The degree of spin polarisation near the Fermi level, maximum atomic spin moment and density of states near the Fermi level of 11 crystals that contain zirconium were calculated with r2SCAN, using the unnamed plane-wave code, and are given in the table. Relaxation of the structures was done earlier, with PBE.

| crystal | structure | degree of spin polarisation (%) | max. spin moment of an atom (μB) | DOS within 0.2 eV of the Fermi level (states/eV per atom) |
|---|---|---|---|---|
| ZrTi2PbO6 | P4/mmm | 69.26 | 0.46 | 0.5 |
| Zr6MnTe2 | P-62m | 7.57 | 2.52 | 0.6 |
| ZrTi3VN5 | I4mm | 9.00 | 1.38 | 0.4 |
| Zr3Mn3Bi2 | R32 | 2.80 | 3.56 | 0.8 |
| ZrNbCrN3 | I4mm | 0.37 | 2.54 | 0.3 |
| Zr2TiSe6 | Immm | 57.78 | 0.74 | 0.4 |
| Mg2ZrVS6 | R3 | 99.93 | 1.16 | 0.4 |
| ZrTi3CrN5 | I4mm | 6.34 | 2.35 | 0.4 |
| ZrVCr4C4 | C2/m | 47.60 | 1.48 | 0.7 |
| Zr2VCoH6 | Amm2 | 29.39 | 0.98 | 0.3 |
| SrZrTi2O6 | R32 | 92.41 | 0.58 | 0.3 |

A larger maximum atomic spin moment generally goes with a lower degree of spin polarisation near the Fermi level here, though not in every case. One exception: the maximum atomic spin moment of Mg2ZrVS6 is larger than that of ZrTi2PbO6, 1.16 μB against 0.46 μB, yet its degree of spin polarisation near the Fermi level, 99.93 %, is higher than 69.26 %.

These calculations do not show whether all of these crystals can be made. Some exist only on paper.